### Results for electron affinity, minimum direct gap and ionisation energy of films with (010) faces

In the table that follows, 9 films with (010) faces are listed together with their electron affinity, minimum direct gap and ionisation energy, as calculated with LDA in VASP 6.6.1. Prior to these calculations, the structures had been relaxed with HSE06.

```
crystal          crystal structure    film  electron affinity (eV)  minimum direct gap (eV)  ionisation energy (eV)
TaGaO4(010)                   P2/c  16.7 Å                    4.65                      3.2                   7.833
SiGeN2O(010)                    Cc   5.6 Å                    4.52                      2.2                   6.627
Mg2CdSeS2(010)              Cmc2_1   3.6 Å                    3.54                      2.8                   6.381
CdGeN2(010)                 Pna2_1  13.7 Å                    5.04                      1.1                   6.029
CdSiN2(010)                 Pna2_1  16.7 Å                    4.39                      1.8                   5.918
Ag2SiSe3(010)               Cmc2_1  10.8 Å                    4.59                      1.1                   5.570
SrS3(010)                     Aea2   8.1 Å                    3.77                      1.4                   5.157
Ag2SnTe2Se(010)             Cmc2_1  13.4 Å                    4.85                      0.3                   5.130
Pb2TeSe(010)                  C2/m  11.1 Å                    4.60                      0.3                   4.786
```

Of all entries, the ionisation energy of TaGaO4(010) is the highest, with 7.833 eV. The ionisation energy of Pb2TeSe(010) is the lowest, with 4.786 eV. In general, a higher ionisation energy is accompanied by a larger minimum direct gap, although the relation is not strict. An exception is provided by CdGeN2(010) and SrS3(010). The ionisation energy is higher for CdGeN2(010), at 6.029 eV compared with 5.157 eV, yet the minimum direct gap of CdGeN2(010) is smaller, at 1.1 eV compared with 1.4 eV.